Computed volume per atom and band gap for crystals that contain indium

Listed below are the volume per atom and band gap of 20 crystals that contain indium, as calculated with r2SCAN in the unnamed code. The column for mean atomic mass comes straight from the formula of each crystal, not from the calculations.

```
crystal     structure  mean atomic mass (u)  volume per atom (Å³)  band gap (eV)
InB3As4         I-42m                 55.87                  16.8            0.8
Ga3InN4          Pmm2                 47.50                  12.3            1.3
In2CdO4        spinel                 58.01                  13.9            1.6
GaIn      zinc blende                 92.27                  30.3            0.0
InAs            I-4m2                 94.87                  28.5            0.0
ScIn3      Cu3Au type                 97.35                  22.7            0.0
In2Sb        P6_3/mmc                117.13                  27.3            0.0
InCd2     cubic Laves                113.21                  24.2            0.0
In2O3            R-3c                 55.53                  12.8            1.8
Al2InN3          P3m1                 35.13                  12.1            1.6
InSb           P4/mmm                118.29                  28.9            0.0
In2Sb    antifluorite                117.13                  32.8            0.0
InP         CsCl type                 72.90                  19.9            0.0
GaIn2P3          P3m1                 65.38                  23.9            0.9
In3As      Cu3Au type                104.85                  24.8            0.0
GaIn3P4         P-43m                 67.26                  24.3            1.2
InP3       Cu3Au type                 51.94                  17.8            0.0
In3Se      Cu3Au type                105.86                  26.7            0.0
In2O3           P-3m1                 55.53                  12.3            1.3
InSb3      Cu3Au type                120.03                  27.5            0.0
```

The largest volume per atom in the table belongs to In2Sb (antifluorite), at 32.8 Å³, and the smallest to Al2InN3, at 12.1 Å³. Across the table, a higher mean atomic mass is mostly found in crystals whose volume per atom is larger. Against this tendency, GaIn has a larger volume per atom than InCd2 (30.3 Å³ against 24.2 Å³) but a lower mean atomic mass (92.27 u against 113.21 u). The 3 crystals that contain oxygen have a mean volume per atom of 13.0 Å³. For the others, the mean is 23.6 Å³.